**Table of maximum zone-centre phonon frequency without LO shift, density, maximum atomic spin moment and volume per atom for crystals of two elements**

The following table holds calculated maximum zone-centre phonon frequency without LO shift, density, maximum atomic spin moment and volume per atom for 6 crystals of two elements. We run all calculations with HSE12s in the unnamed plane-wave code.

| crystal | max. phonon at Γ, no LO shift (cm⁻¹) | density (g/cm³) | max. spin moment of an atom (μB) | volume per atom (Å³) |
|---|---|---|---|---|
| VO2 (P4_2/mnm) | 846.5 | 4.781 | 0.9 | 9.60 |
| VO2 (rutile) | 846.8 | 4.781 | 0.9 | 9.60 |
| FeCo (CsCl type) | 279.9 | 7.852 | 3.5 | 12.14 |
| FeNi3 (Cu3Au type) | 305.1 | 8.353 | 3.7 | 11.53 |
| CoMo (CsCl type) | 271.5 | 9.467 | 2.1 | 13.58 |
| CoW (CsCl type) | 261.3 | 14.751 | 2.1 | 13.66 |

The maximum zone-centre phonon frequency without LO shift ranges from 261.3 cm⁻¹ for CoW to 846.8 cm⁻¹ for VO2 (rutile). Most crystals that have a higher maximum zone-centre phonon frequency without LO shift show a smaller volume per atom.